Below are 10 crystals of space group C2/m. We calculated their formation energy and mean nearest-neighbour distance with vdW-DF-cx, using SIESTA.

| crystal | formation energy (eV/atom) | mean nearest-neighbour distance (Å) |
|---|---|---|
| ScInO3 | -2.669 | 2.060 |
| Ba2SrCdFe2O6 | -2.107 | 2.139 |
| Sc5In2N7 | -1.733 | 2.224 |
| Ta2SeS4 | -1.049 | 2.433 |
| Ta2Se3S2 | -0.829 | 2.464 |
| NbPt2S6 | -0.771 | 2.421 |
| AgAsBr4 | -0.694 | 2.712 |
| CuAsBr4 | -0.639 | 2.656 |
| NbPt2Se6 | -0.420 | 2.556 |
| NbPt2Te6 | -0.215 | 2.736 |

Of all crystals in the table, NbPt2Te6 has the highest formation energy (-0.215 eV/atom). ScInO3 has the lowest formation energy (-2.669 eV/atom). As a rule, a larger mean nearest-neighbour distance comes with a higher formation energy. There may be exceptions.

Compare AgAsBr4 (mean nearest-neighbour distance 2.712 Å, formation energy -0.694 eV/atom) with NbPt2Se6 (mean nearest-neighbour distance 2.556 Å, formation energy -0.420 eV/atom). AgAsBr4 has the larger mean nearest-neighbour distance, yet the lower formation energy. In the series NbPt2S6 -0.771 eV/atom, NbPt2Se6 -0.420 eV/atom, NbPt2Te6 -0.215 eV/atom, one element is replaced by the next one down its group. Each time, the formation energy increases.